# A table of point defects in crystals that contain oxygen with change in volume per atom, maximum atomic spin moment, gap between filled and empty levels and distance to the site's neighbours

The change in volume per atom, maximum atomic spin moment, gap between filled and empty levels and distance to the site's neighbours below are computed values. We got them with PBEsol in VASP 6.6.1, for 8 point defects in crystals that contain oxygen.

| crystal | crystal structure | defect | change in volume (%) | max. spin moment of an atom (μB) | gap between filled and empty levels (eV) | mean distance to neighbours (Å) |
|---|---|---|---|---|---|---|
| ScAl2InO6 | R3 | Pb-doped, cell of 40 atoms | 6.132 | 0.25 | 0.03 | 2.26 |
| HfGeO4 | I4_1/a | Sb-doped, cell of 24 atoms | 3.885 | 0.25 | 0.00 | 2.01 |
| CaTaAlO5 | C2/c | Hg-doped, cell of 32 atoms | 3.276 | 0.20 | 0.14 | 2.13 |
| Na2MgC2O6 | R-3 | Hg-doped, cell of 44 atoms | 2.773 | 0.38 | 0.24 | 2.66 |
| AlGaO3 | Cm | 16.7% N | 2.377 | 0.55 | 0.00 | 1.90 |
| HfTiO4 | Pmc2_1 | 12.5% N | 2.299 | 0.52 | 0.00 | 1.87 |
| ScTaO4 | Pc | 6.25% N | 0.377 | 0.46 | 0.62 | 2.19 |
| Sc2SO2 | P6_3/mmc | 25% Ti | -2.633 | 0.77 | 0.00 | 2.06 |

Put the gap between filled and empty levels next to the distance to the site's neighbours. Mostly, when one goes up, so does the other. The trend isn't perfect. Compare Hg-doped CaTaAlO5 with Pb-doped ScAl2InO6. Gap between filled and empty levels: 0.14 eV and 0.03 eV. Distance to the site's neighbours: 2.13 Å and 2.26 Å. So Hg-doped CaTaAlO5 has the larger gap between filled and empty levels, but its distance to the site's neighbours is smaller.